In this section we turn to 7 crystals that contain selenium, whose band gaps were calculated with HSE06@PBE using GPAW 26.7.0 and are set out in the table below. The crystal structures used here had been relaxed beforehand with PBE+D3(BJ). The mean atomic mass in the table is not a result of the calculations but follows directly from the chemical formula.

\begin{tabular}{lrr}
\hline
crystal & mean atomic mass (u) & band gap (eV) \\
\hline
Al6Se5S (Cm) & 49.1 & 1.9 \\
Sn3Se2S4 (P3m1) & 71.4 & 1.5 \\
WMo3Se3S5 (P3m1) & 72.4 & 1.0 \\
AlInSe2 (Cm) & 74.9 & 1.8 \\
ZrHf3Se4S4 (P3m1) & 89.2 & 1.3 \\
Pt2SnSe3S3 (Cm) & 93.6 & 0.5 \\
Bi3SbTe4Se2 (Pm) & 141.7 & 0.3 \\
\hline
\end{tabular}

The band gaps range from 0.3 eV for Bi3SbTe4Se2 up to 1.9 eV for Al6Se5S. The band gap broadly moves against the mean atomic mass, so that crystals whose mean atomic mass is higher tend to have a band gap that is smaller. Compare AlInSe2 and Sn3Se2S4. Although the mean atomic mass of AlInSe2 is higher (74.9 u against 71.4 u), its band gap (1.8 eV) is larger than the 1.5 eV of Sn3Se2S4.